Table of ionisation energy, electron affinity and band gap for films that contain mercury

Calculated ionisation energy, electron affinity and band gap are given below for 6 films that contain mercury. All values were obtained with PBE0@PBE using GPAW 26.7.0. All structures used here had previously been relaxed with r2SCAN.

| crystal | crystal structure | film | ionisation energy (eV) | electron affinity (eV) | band gap (eV) |
|---|---|---|---|---|---|
| Cd2HgTe2S(010) | Imm2 | 4.5 Å | 6.07 | 3.188 | 2.89 |
| Cd2HgS3(11-20) | P3m1 | 8.3 Å | 6.86 | 3.996 | 2.86 |
| Cd5HgS6(010) | Cm | 18.9 Å | 6.85 | 4.215 | 2.64 |
| KHgS(001) | C2/m | 7.1 Å | 3.89 | 1.435 | 2.45 |
| HgP4(010) | P2_1/c | 13.0 Å | 5.54 | 3.808 | 1.74 |
| K4HgP2(11-20) | R-3m | 8.4 Å | 3.60 | 2.013 | 1.59 |

Of the crystals listed, Cd2HgTe2S(010) has the largest band gap (2.89 eV) and K4HgP2(11-20) the smallest (1.59 eV). The band gap and the ionisation energy tend to go up and down together across the table. Cd2HgS3(11-20) and Cd2HgTe2S(010) run against this trend. The ionisation energy of Cd2HgS3(11-20) is higher (6.86 eV versus 6.07 eV), while its band gap is smaller (2.86 eV versus 2.89 eV). Among the 3 crystals that contain cadmium, the band gap averages 2.80 eV. Among the remaining crystals it averages 1.93 eV.